## Table of ionisation energy, band gap and mean nearest-neighbour distance: films that contain zinc

This table collects 6 films that contain zinc. Their ionisation energy, band gap and mean nearest-neighbour distance were calculated with the unnamed code at the r2SCAN level.

\begin{tabular}{lrrrrr}
\hline
crystal & crystal structure & film & ionisation energy (eV) & band gap (eV) & mean nearest-neighbour distance (Å) \\
\hline
Zn3CdS4(11-20) & – & 8 Å, S at the surface & 6.45 & 2.8 & 2.3050 \\
ZnGeO3(10-11) & R-3 & 16.5 Å & 7.32 & 2.4 & 1.8558 \\
MgZn2O3(010) & Cmc2\_1 & 17.0 Å & 6.41 & 2.1 & 1.9327 \\
ZnP2(100) & Pna2\_1 & 4.6 Å & 5.21 & 1.8 & 2.2176 \\
Sr2ZnCu2S2O2(100) & I4/mmm & 4.0 Å & 2.02 & 0.4 & 2.2050 \\
SrZn2CdO4(110) & – & 9 Å, Sr at the surface & 2.53 & 0.4 & 2.1475 \\
\hline
\end{tabular}

Crystals with a higher ionisation energy tend to have a larger band gap as well, though not in every case. An example that goes the other way: the ionisation energy of ZnGeO3(10-11) (7.32 eV) is higher than that of Zn3CdS4(11-20) (6.45 eV), and still ZnGeO3(10-11) has a smaller band gap, 2.4 eV compared with 2.8 eV.